Below are 9 crystals that contain lanthanum with their effective electron mass and band gap, as calculated using Quantum ESPRESSO with PBE. Before these calculations, all structures were relaxed using PBEsol. The column for mean atomic mass follows from each formula and is not an output of the calculations.

```
crystal      structure  electron mass (mₑ)  band gap (eV)  mean atomic mass (u)
La8Te3Se3N4         Pm                0.72           0.73                    99
LaSc2S4I        P4/mmm                0.78           0.76                    60
RbLaS2            R-3m                0.66           2.62                    72
La2AlGaO6       P4/mmm                0.56           3.48                    47
La2O3             Ia-3                0.67           3.57                    65
LaScO3            P3m1                1.06           3.60                    46
LaLuTa2O8           P2                1.84           4.03                    67
LaScO3            Pnma                1.25           4.03                    46
LaYO3           P2_1/m                1.18           4.05                    55
```

Band gap and effective electron mass tend to rise together here, with some exceptions. Compare La2AlGaO6 with La8Te3Se3N4. The band gap of La2AlGaO6 is larger (3.48 eV against 0.73 eV), yet its effective electron mass (0.56 mₑ) is smaller than that of La8Te3Se3N4 (0.72 mₑ). Comparing La2O3 with LaSc2S4I gives another exception. The band gap is larger for La2O3 (3.57 eV, compared with 0.76 eV for LaSc2S4I), yet the effective electron mass of La2O3 is smaller (0.67 mₑ, compared with 0.78 mₑ for LaSc2S4I).